This table lists the effective hole mass and band gap of 16 crystals that contain zinc, calculated with PBEsol in CP2K. Before these calculations, all structures had been relaxed with r2SCAN. The mean atomic mass isn't a calculated result. It follows directly from the formula.

| crystal | structure | hole mass (mₑ) | mean atomic mass (u) | band gap (eV) |
|---|---|---|---|---|
| CaZnC2O6 | R-3 | 2.171 | 23 | 3.971 |
| ZnSiO3 | Imm2 | 0.958 | 28 | 2.470 |
| Zn2SiSnO6 | R3 | 2.635 | 37 | 2.083 |
| ZrZnN2 | P3m1 | 0.450 | 46 | 2.067 |
| HfZn4SnO8 | P2/m | 0.841 | 49 | 1.660 |
| Zn2CdS3 | Cmc2_1 | 0.373 | 57 | 1.560 |
| Zn3Te2S | Cmc2_1 | 0.278 | 81 | 1.294 |
| ZnAu2O4 | I4_1/a | 0.714 | 75 | 1.266 |
| TiZnN2 | P3m1 | 0.399 | 35 | 1.020 |
| ScZn3InO6 | R3m | 1.476 | 41 | 0.996 |
| ZnAl2SnN4 | Pm | 0.543 | 37 | 0.946 |
| ZnPb3SeS3 | Pm | 0.562 | 108 | 0.813 |
| Zn3HgS4 | P3m1 | 0.375 | 66 | 0.716 |
| Zn4TeSe2S | P1 | 0.232 | 72 | 0.639 |
| ZnCd6Te6Se | Cm | 0.117 | 113 | 0.474 |
| MgZn2CdO4 | R3m | 0.317 | 41 | 0.310 |

In most cases, the crystals with a larger band gap also show a larger effective hole mass. Not every pair fits. The band gap of ZrZnN2 is larger than that of ScZn3InO6 (2.067 eV against 0.996 eV), and still the effective hole mass of ZrZnN2 is smaller (0.450 mₑ against 1.476 mₑ). The band gap hardly tells Zn2SiSnO6 and ZrZnN2 apart (2.083 eV against 2.067 eV). The effective hole mass does, with 2.635 mₑ against 0.450 mₑ.